# Work function and surface energy across films with (11-20) faces

Each row holds one of 12 films with (11-20) faces, with its work function and surface energy as calculated by PBE in the unnamed plane-wave code.

\begin{tabular}{lrrrr}
\hline
crystal & crystal structure & film & work function (eV) & surface energy (J/m²) \\
\hline
Cu2TeSe(11-20) & P-6m2 & 8.1 Å & 5.172 & 0.11 \\
MoP(11-20) & WC type & 4.9 Å & 4.745 & 2.20 \\
InBi(11-20) & NiAs type & 4.3 Å & 4.504 & 0.21 \\
Co4Ni2Rh(11-20) & R3m & 3.8 Å & 4.418 & 2.27 \\
In4AuPt(11-20) & R-3m & 9.3 Å & 4.297 & 0.67 \\
GaAg2Sn(11-20) & P-6m2 & 9.7 Å & 4.147 & 0.32 \\
TiNb3N4(11-20) & P-6m2 & 7.4 Å & 4.008 & 2.68 \\
HfTaNb2N4(11-20) & P3m1 & 7.5 Å & 3.983 & 2.43 \\
NbN(11-20) & WC type & 4.4 Å & 3.794 & 2.88 \\
ZrTaN2(11-20) & P-6m2 & 4.6 Å & 3.781 & 2.29 \\
TiMoN2(11-20) & P6\_3/mmc & 5.7 Å & 3.531 & 2.18 \\
Nb3VC2(11-20) & P3m1 & 7.7 Å & 3.393 & 2.92 \\
\hline
\end{tabular}

A larger work function generally goes with a lower surface energy in this table. The tendency does not hold for TiNb3N4(11-20) and TiMoN2(11-20). Although TiNb3N4(11-20) has a larger work function (4.008 eV, against 3.531 eV for TiMoN2(11-20)), its surface energy of 2.68 J/m² is higher than the 2.18 J/m² of TiMoN2(11-20).

The table's largest work function belongs to Cu2TeSe(11-20) (5.172 eV), its smallest to Nb3VC2(11-20) (3.393 eV). For the 5 crystals that contain nitrogen, the work function averages 3.819 eV, compared with 4.382 eV for the rest.